The table below lists the density and volume per atom of 14 crystals of space group Fm-3m, all calculated with PET-MAD-S 1.6 in UPET 0.3.1.

```
crystal     density (g/cm³)  volume per atom (Å³)
Cs2HfCl6              3.813                  31.8
ScTaPb2S6             5.948                  23.2
K2TlWF6               4.868                  19.8
Li6MgCl8              2.140                  18.1
Rb2GaAuF6             5.547                  16.5
RbK2BiCl6             2.569                  37.8
Li6MgBr8              3.557                  21.9
Cs2SnPbBr6            4.387                  40.5
Cs2YCuCl6             3.730                  28.1
Ba2ZrPbO6             7.245                  15.3
Li6MgF8               2.693                   9.0
Rb2InAgCl6            3.564                  28.2
Cs2RbBiF6             4.753                  23.6
Cs2TeBrF6             3.893                  25.0
```

The volume per atom is largest for Cs2SnPbBr6 (40.5 Å³) and smallest for Li6MgF8 (9.0 Å³). If you compare the volume per atom with the density crystal by crystal, no clear trend appears. It is useful to remember that density equals the mean atomic mass divided by the volume per atom. If the mass is given in u and the volume in Å³, the ratio times 1.6605 is the density in g/cm³. The mean volume per atom is 16.3 Å³ for the 3 crystals that contain magnesium and 26.3 Å³ for all other crystals in the table.